## Silicon vacancies: defect formation energy, maximum shift of a host atom, density of states near the Fermi level and outward shift of the neighbours

The following table covers 10 silicon vacancies. The defect formation energy, maximum shift of a host atom, density of states near the Fermi level and outward shift of the neighbours given there were calculated in the unnamed code with r2SCAN.

```
crystal      crystal structure                                                                 defect  defect formation energy (eV)  max. shift of a host atom (Å)  DOS within 0.4 eV of the Fermi level (states/eV per atom)  mean outward shift of neighbours (Å)
Co3Ni2Si10                R-3m                             Si vacancy (site 3 of 5), cell of 44 atoms                           1.6                           0.04                                                       0.27                                 -0.02
HfSi                      Pnma                                           Si vacancy, cell of 31 atoms                           1.0                           0.10                                                       0.38                                 -0.02
Zr2HfTiSi4                  Pm                             Si vacancy (site 1 of 4), cell of 31 atoms                           2.8                           0.12                                                       0.44                                 -0.01
WMoSi4                    Cmmm              Si vacancy (next to 3 Mo, 5 Si and 2 W), cell of 47 atoms                           2.8                           0.12                                                       0.24                                 -0.03
NiPdSi2                 Pmn2_1                             Si vacancy (site 2 of 2), cell of 31 atoms                           0.8                           0.16                                                       0.26                                 -0.01
Pt3IrSi4                    Pm                             Si vacancy (site 4 of 4), cell of 31 atoms                           1.7                           0.17                                                       0.22                                 -0.01
La2CuIr4Si3              P-4m2                             Si vacancy (4-fold site), cell of 29 atoms                           2.3                           0.18                                                       0.40                                  0.17
Si4GeSn3                    P2                             Si vacancy (site 2 of 3), cell of 31 atoms                           1.8                           0.64                                                       0.18                                 -0.28
NiSi2                   I4/mcm  Si vacancy, +0.8% biaxial strain in the (001) plane, cell of 23 atoms                          -0.1                           0.65                                                       0.28                                  0.24
SiGe                      C2/c                                           Si vacancy, cell of 31 atoms                           2.0                           1.12                                                       0.17                                 -0.39
```

- In the table, the Si vacancy in NiSi2 has the largest outward shift of the neighbours and the Si vacancy in SiGe the smallest outward shift of the neighbours, with values of 0.24 Å and -0.39 Å respectively.
- Crystals with a higher density of states near the Fermi level tend, on the whole, to have a larger outward shift of the neighbours as well.
- This does not hold for the Si vacancy in Zr2HfTiSi4 and the Si vacancy in NiSi2. The density of states near the Fermi level of the Si vacancy in Zr2HfTiSi4 is higher, at 0.44 states/eV per atom against 0.28 states/eV per atom, but its outward shift of the neighbours is smaller, at -0.01 Å against 0.24 Å.

The defect energies are for neutral defects, with atoms exchanged with the pure elements.